Calculated with MACE-MPA-0 in MACE 0.3.16, the formation energy, density, minimum optical phonon frequency and maximum zone-centre phonon frequency without LO shift of 11 crystals that contain gold are collected in the table below.

```
crystal      structure  formation energy (eV/atom)  density (g/cm³)  min. optical phonon at Γ (cm⁻¹)  max. phonon at Γ, no LO shift (cm⁻¹)
Cs2AlAuI6       P4/mmm                     -0.9858             5.00                           -149.1                                   268
LiAuS             Fddd                     -0.7272             6.65                             22.6                                   352
Sc3AuRu2        P4/mmm                     -0.7019             8.42                             70.5                                   289
Ti3AuC           Pm-3m                     -0.6145             8.16                             84.0                                   460
SrCu3AuSb2         R3m                     -0.2501             8.24                             31.1                                   167
CuAu2Sn3          C2/m                     -0.1340            10.07                             23.7                                   179
In2AuSn          P-6m2                     -0.0464             9.01                             10.8                                   113
InCuAgAu         F-43m                     -0.0073            11.50                             87.6                                   148
CuAg3Au8          C222                      0.1197            13.37                            -43.4                                   197
InCoAgAu         F-43m                      0.1548            11.72                             86.5                                   149
Co3Au       Cu3Au type                      0.1906            12.23                             64.5                                   200
```

- At 13.37 g/cm³, the density of CuAg3Au8 is the highest in the set. That of Cs2AlAuI6, 5.00 g/cm³, is the lowest.
- The density and the formation energy tend to rise together: crystals with a higher density mostly show a higher formation energy.
- An exception is Sc3AuRu2 against Ti3AuC: Sc3AuRu2 has the higher density of the two (8.42 g/cm³ against 8.16 g/cm³), yet its formation energy of -0.7019 eV/atom is lower than that of Ti3AuC (-0.6145 eV/atom).
- The 3 crystals that contain silver have a mean density of 12.20 g/cm³, the others one of 8.47 g/cm³.

As is customary, imaginary phonon frequencies are listed in this table as negative numbers. Any such value indicates that the structure is unstable in this form.